Results for crystals that contain oxygen: band gap and effective electron mass

Below are the band gap and effective electron mass of 8 crystals that contain oxygen. They were calculated, not measured. The method was mBJ, and the program was VASP 6.6.1. Each crystal structure was first relaxed with PBE. The present values were calculated afterwards. Mean atomic masses come from the formulas alone. No calculation was needed for them.

\begin{tabular}{lrrrr}
\hline
crystal & structure & band gap (eV) & mean atomic mass (u) & electron mass (mₑ) \\
\hline
HfTiPb2O6 & R3m & 3.273 & 73.7 & 2.01 \\
LaMgAlO4 & I4mm & 3.687 & 36.3 & 0.56 \\
PbSbPO6 & P312 & 3.753 & 50.7 & 0.47 \\
ZnAgP2HO7 & P-1 & 4.352 & 29.0 & 0.54 \\
HfGeO4 & Pc & 5.179 & 52.5 & 0.66 \\
Na4SeSO8 & F222 & 6.552 & 23.6 & 1.50 \\
InP3O9 & Cc & 6.811 & 27.1 & 0.75 \\
Na2SO4 & Fddd & 9.156 & 20.3 & 0.65 \\
\hline
\end{tabular}

In most pairs of crystals, the one with the higher mean atomic mass has the smaller band gap. HfGeO4 does not fit this pattern when set beside LaMgAlO4. Its mean atomic mass is higher, 52.5 u against 36.3 u. Its band gap is larger, 5.179 eV against 3.687 eV. No crystal in the table exceeds the band gap of Na2SO4, which is 9.156 eV. None falls below that of HfTiPb2O6, which is 3.273 eV.